Here you'll find 11 films with (11-20) faces. For each, the ionisation energy, electron affinity and minimum direct gap were calculated with PBE in SIESTA. Before these calculations, all structures had been relaxed with PBEsol.

| crystal | crystal structure | film | ionisation energy (eV) | electron affinity (eV) | minimum direct gap (eV) |
|---|---|---|---|---|---|
| ZnHgSe2(11-20) | P3m1 | 6.2 Å | 5.71 | 3.9 | 1.8 |
| ScAlInN3(11-20) | P3m1 | 6.2 Å | 4.25 | 3.9 | 0.4 |
| Ga3As2P(11-20) | P3m1 | 7.9 Å | 4.97 | 3.9 | 1.5 |
| AlAuO2(11-20) | R-3m | 5.8 Å | 4.69 | 3.9 | 0.8 |
| AlAs(11-20) | wurtzite | 10.0 Å | 5.35 | 3.8 | 1.8 |
| Cd5TeSeS3(11-20) | R3m | 4.2 Å | 5.64 | 3.3 | 2.3 |
| Cd3HgTe3Se(11-20) | R3m | 4.5 Å | 5.26 | 3.2 | 2.1 |
| HfZnO3(11-20) | R3c | 7.9 Å | 6.15 | 3.1 | 3.1 |
| NaS(11-20) | P6_3/mmc | 11.1 Å | 3.91 | 2.7 | 1.3 |
| ZrSiC2(11-20) | R3m | 9.9 Å | 3.26 | 2.5 | 0.9 |
| Na2Li2TeSe(11-20) | R3m | 9.4 Å | 4.26 | 1.8 | 2.4 |

In most cases, the crystals with a higher ionisation energy also show a larger minimum direct gap. ZnHgSe2(11-20) doesn't follow this tendency: its ionisation energy is higher than that of Na2Li2TeSe(11-20) (5.71 eV against 4.26 eV), yet its minimum direct gap is smaller (1.8 eV against 2.4 eV). ScAlInN3(11-20) breaks the pattern too when set against ZrSiC2(11-20). Its ionisation energy is higher (4.25 eV compared with 3.26 eV), but the minimum direct gap of ScAlInN3(11-20) (0.4 eV) is smaller than that of ZrSiC2(11-20) (0.9 eV). The mean minimum direct gap is 1.0 eV across the 3 crystals that contain aluminium, compared with 1.9 eV across the others.